### Films that contain strontium: ionisation energy, band gap and electron affinity

This file covers 8 films that contain strontium. Their ionisation energy, band gap and electron affinity are results of calculations with HSE06@PBE in GPAW, not measured values. The geometries used here were obtained from an earlier relaxation with PBEsol.

```json
[
  {"crystal": "SrSnS3(010)", "crystal structure": "Pnma", "film": "5.8 Å", "ionisation energy (eV)": 6.8, "band gap (eV)": 2.6, "electron affinity (eV)": 4.235},
  {"crystal": "BaSrSn2S4(010)", "crystal structure": "–", "film": "12 Å, Sr at the surface", "ionisation energy (eV)": 4.4, "band gap (eV)": 2.4, "electron affinity (eV)": 2.048},
  {"crystal": "SrTe(110)", "crystal structure": "rock salt", "film": "14.0 Å", "ionisation energy (eV)": 4.6, "band gap (eV)": 2.3, "electron affinity (eV)": 2.334},
  {"crystal": "SrCa2F6(100)", "crystal structure": "I4/mmm", "film": "5.9 Å", "ionisation energy (eV)": 8.2, "band gap (eV)": 7.3, "electron affinity (eV)": 0.908},
  {"crystal": "BaSrCl4(101)", "crystal structure": "P4/mmm", "film": "8.2 Å", "ionisation energy (eV)": 8.1, "band gap (eV)": 6.5, "electron affinity (eV)": 1.551},
  {"crystal": "CsSrBr3(100)", "crystal structure": "Pnma", "film": "12.6 Å", "ionisation energy (eV)": 7.5, "band gap (eV)": 5.3, "electron affinity (eV)": 2.194},
  {"crystal": "SrO(001)", "crystal structure": "rock salt", "film": "15.4 Å", "ionisation energy (eV)": 4.8, "band gap (eV)": 3.8, "electron affinity (eV)": 1.002},
  {"crystal": "SrCdSbF(100)", "crystal structure": "P4/nmm", "film": "6.6 Å", "ionisation energy (eV)": 3.4, "band gap (eV)": 0.6, "electron affinity (eV)": 2.790}
]
```

Across the table, the ionisation energy mostly rises with the band gap, though not in every case. BaSrSn2S4(010) and SrTe(110) run against the tendency: with a band gap of 2.4 eV against 2.3 eV, BaSrSn2S4(010) has the larger band gap, whereas its ionisation energy, 4.4 eV against 4.6 eV, is lower. SrCa2F6(100) shows the largest band gap in the set, 7.3 eV, while SrCdSbF(100) shows the smallest, 0.6 eV.